Calculated maximum shift of a host atom and outward shift of the neighbours for point defects in crystals that contain bismuth

For 7 point defects in crystals that contain bismuth, the maximum shift of a host atom and outward shift of the neighbours were calculated with r2SCAN+D3(BJ) using the unnamed plane-wave code. The values are given below.

| crystal | crystal structure | defect | max. shift of a host atom (Å) | mean outward shift of neighbours (Å) |
|---|---|---|---|---|
| Bi3SbTe6 | Pm | Sb-on-Te antisite (site 3 of 6), cell of 30 atoms | 0.177 | -0.146 |
| Bi3SbTe5Se | R3m | Bi vacancy (site 2 of 3), cell of 29 atoms | 0.285 | -0.037 |
| BiSb5Te9 | Cm | Sb vacancy (site 5 of 5), cell of 29 atoms | 0.321 | 0.005 |
| BiSb3Te6 | Cm | Te-on-Sb antisite (site 1 of 3), cell of 30 atoms | 0.322 | 0.060 |
| GaBiO3 | R3c | O vacancy, cell of 29 atoms | 0.527 | -0.055 |
| TaBiS4 | Cm | Bi vacancy, cell of 35 atoms | 0.908 | 0.020 |
| KBi2SbO6 | R3 | Bi vacancy (site 1 of 2), cell of 39 atoms | 0.977 | 0.335 |

A larger maximum shift of a host atom mostly goes together with a larger outward shift of the neighbours in this table. Exceptions exist, such as the O vacancy in GaBiO3 compared with the Sb vacancy in BiSb5Te9. The maximum shift of a host atom of the O vacancy in GaBiO3 (0.527 Å) is larger than that of the Sb vacancy in BiSb5Te9 (0.321 Å), but its outward shift of the neighbours (-0.055 Å) is smaller than 0.005 Å.